The table below collects the minimum direct gap, density and volume per atom for 9 crystals that contain oxygen, computed with vdW-DF-cx in SIESTA 5.4.2. Unlike the other columns, the mean atomic mass follows from the formula alone.

```
crystal            structure  mean atomic mass (u)  minimum direct gap (eV)  density (g/cm³)  volume per atom (Å³)
BaZrO3      cubic perovskite                  55.3                    3.332              6.2                  14.8
Ba3ZrSn2O9            P4/mmm                  59.0                    1.353              6.7                  14.6
GeO2                P4_2/mnm                  34.9                    0.831              5.9                   9.8
CdAgHCO3               P-6m2                  40.2                    2.154              5.6                  12.0
MgO                rock salt                  20.2                    4.445              3.5                   9.7
CsNbO3                  P4mm                  54.8                    2.459              5.2                  17.6
Ba2Cl2O                 Ibam                  72.3                    3.756              4.2                  28.3
LiVO3                    R-3                  21.2                    2.614              3.6                   9.8
SrTiO3                   R-3                  36.7                    3.722              4.6                  13.2
```

There's a trend here: go to a larger minimum direct gap and the density tends to be lower. Take BaZrO3 and CdAgHCO3, though. The minimum direct gap of BaZrO3 is larger, 3.332 eV to 2.154 eV, but its density, at 6.2 g/cm³, is higher than the 5.6 g/cm³ of CdAgHCO3. Look also at SrTiO3 and LiVO3. With 3.722 eV against 2.614 eV, SrTiO3 has the larger minimum direct gap, but its density of 4.6 g/cm³ is higher than the 3.6 g/cm³ of LiVO3, so this pair breaks the tendency as well.